A table of outward shift of the neighbours and maximum shift of a host atom for point defects in crystals that contain nitrogen

Using the unnamed code with r2SCAN, the outward shift of the neighbours and maximum shift of a host atom of 12 point defects in crystals that contain nitrogen were calculated, and they are listed in the following table.

```
crystal     crystal structure                                               defect  mean outward shift of neighbours (Å)  max. shift of a host atom (Å)
Al5In3N8                   Pm            N vacancy (site 6 of 8), cell of 31 atoms                                  0.03                          0.426
Al2PN                    P3m1                    P-on-N antisite, cell of 72 atoms                                  0.31                          0.324
CrMo3N4                 P-6m2                         Cr vacancy, cell of 31 atoms                                  0.06                          0.211
InAlN2                    R3m                         In vacancy, cell of 27 atoms                                  0.04                          0.196
Hf3InN4                 Pm-3m                         Hf vacancy, cell of 31 atoms                                  0.09                          0.171
Hf6Al2CN                 C2/m   Hf vacancy (next to 1 C and 1 N), cell of 29 atoms                                  0.05                          0.108
Zr3HfNb2N6              P-6m2            N vacancy (site 1 of 3), cell of 47 atoms                                  0.02                          0.060
Zr2Hf3N5                 R-3m  N vacancy (next to 3 Hf and 3 Zr), cell of 29 atoms                                  0.04                          0.051
ZrHf2N4                  Cmcm                  Hf-on-Zr antisite, cell of 42 atoms                                 −0.01                          0.022
ZrHf3Nb4N8              P-6m2                  Zr-on-Hf antisite, cell of 32 atoms                                  0.02                          0.021
TiW2CN2                 P-6m2                    N-on-C antisite, cell of 24 atoms                                  0.01                          0.014
Nb3CN2                   Amm2                    N-on-C antisite, cell of 30 atoms                                  0.00                          0.011
```

The maximum shift of a host atom and the outward shift of the neighbours tend to rise together: a larger maximum shift of a host atom usually goes with a larger outward shift of the neighbours. The tendency does not hold for the N vacancy in Al5In3N8 and the Hf vacancy in Hf3InN4. Although the maximum shift of a host atom of the N vacancy in Al5In3N8 is larger (0.426 Å against 0.171 Å), its outward shift of the neighbours is smaller (0.03 Å against 0.09 Å).